# Crystals that contain tungsten: mean nearest-neighbour distance and density of states near the Fermi level

This record gives calculated mean nearest-neighbour distance and density of states near the Fermi level for 7 crystals that contain tungsten. The calculations were run in Quantum ESPRESSO with vdW-DF3-opt2.

\begin{tabular}{lrrr}
\hline
crystal & structure & mean nearest-neighbour distance (Å) & DOS within 0.2 eV of the Fermi level (states/eV per atom) \\
\hline
NbW & Cmmm & 2.78 & 0.609 \\
Ti3Ru2W & P4/mmm & 2.67 & 0.598 \\
Ti3Al2W & P4/mmm & 2.73 & 0.671 \\
W2N3 & P6\_3/mmc & 2.06 & 0.407 \\
TiNb2WC4 & P3m1 & 2.08 & 0.559 \\
Sr2WO4 & I4/mmm & 2.13 & 0.333 \\
WSiC2 & Pmc2\_1 & 1.92 & 0.314 \\
\hline
\end{tabular}

- Crystals with a larger mean nearest-neighbour distance generally had a higher density of states near the Fermi level as well.
- Against the tendency, NbW shows a larger mean nearest-neighbour distance than Ti3Al2W (2.78 Å vs. 2.73 Å), while its density of states near the Fermi level is lower (0.609 states/eV per atom vs. 0.671 states/eV per atom).
- The upper end of the density of states near the Fermi level range was 0.671 states/eV per atom, for Ti3Al2W. The lower end was 0.314 states/eV per atom, for WSiC2.